# Table of mean nearest-neighbour distance and band gap: single layers

For 10 single layers, mean nearest-neighbour distance and band gap were calculated with PBEsol in GPAW 26.7.0, and the table gives the results.

| crystal | mean nearest-neighbour distance (Å) | band gap (eV) |
|---|---|---|
| Ta3SeS5 | 2.4692 | 0.0 |
| ZrFePTe2 | 2.5079 | 0.0 |
| MoSnS4 | 2.4295 | 0.0 |
| TiSn2Se3S3 | 2.5185 | 0.0 |
| NbTe2 | 2.7813 | 0.0 |
| Sc2GeTe3Se | 2.7764 | 0.0 |
| BePTe3 | 2.4519 | 0.3 |
| HfSn2Se3S3 | 2.5968 | 0.6 |
| GeSnTeSe | 2.6723 | 0.6 |
| Ge8Te5SeS2 | 2.5641 | 0.6 |

Of all entries, NbTe2 has the largest mean nearest-neighbour distance (2.7813 Å) and MoSnS4 the smallest (2.4295 Å). Band gap and mean nearest-neighbour distance show no clear relation in this table.